Results for crystals that contain oxygen: degree of spin polarisation near the Fermi level and density of states near the Fermi level

For 13 crystals that contain oxygen, the degree of spin polarisation near the Fermi level and density of states near the Fermi level were calculated with PBEsol using Quantum ESPRESSO. The results are collected in the following table. Mean atomic masses are included for reference. They follow from the formula and are not outputs of the calculations.

```
crystal    structure  degree of spin polarisation (%)  DOS within 0.2 eV of the Fermi level (states/eV per atom)  mean atomic mass (u)
TaRuSn2O6       Pmm2                            20.67                                                        0.3                 61.54
SrHfRu2O6      Fm-3m                            51.24                                                        0.7                 56.42
Ba2ZrMoO6      Fm-3m                            22.15                                                        0.4                 55.78
Sr2TiReO6      Fm-3m                             6.39                                                        0.4                 50.53
TaVO4          I-4m2                            91.10                                                        0.5                 49.31
BaCoCO2       P4/mmm                            44.44                                                        0.7                 48.05
La2TiVO6       Fm-3m                            25.46                                                        0.4                 47.26
Sr3Ni2O5        Immm                            55.58                                                        0.5                 46.02
Na2HfVO4      P4/mmm                            52.59                                                        0.3                 42.43
Sr2ScRuO6       C2/m                            43.70                                                        0.2                 41.73
VAl2BiO6          R3                           100.00                                                        0.5                 40.99
Y2CoNiO6       P-6m2                            68.92                                                        0.7                 39.14
Y2AlNiO6         R-3                           100.00                                                        0.3                 35.95
```

Although the mean atomic mass is almost identical for Sr2ScRuO6 (41.73 u) and VAl2BiO6 (40.99 u), the degree of spin polarisation near the Fermi level is 43.70 % for the former and 100.00 % for the latter. Crystals with a higher mean atomic mass tend to have a lower degree of spin polarisation near the Fermi level, although the relation is not strict. Not every pair follows the trend, however. TaVO4 has a higher mean atomic mass than Sr2ScRuO6, with 49.31 u compared with 41.73 u, but its degree of spin polarisation near the Fermi level of 91.10 % is higher than the 43.70 % of Sr2ScRuO6. The tendency likewise fails for SrHfRu2O6 relative to La2TiVO6. With values of 56.42 u and 47.26 u, the mean atomic mass of SrHfRu2O6 is higher, whereas its degree of spin polarisation near the Fermi level (51.24 %) is higher than that of La2TiVO6 (25.46 %). Dividing the table into the 3 crystals that contain nickel and the remainder gives mean degrees of spin polarisation near the Fermi level of 74.83 % and 45.77 %, respectively.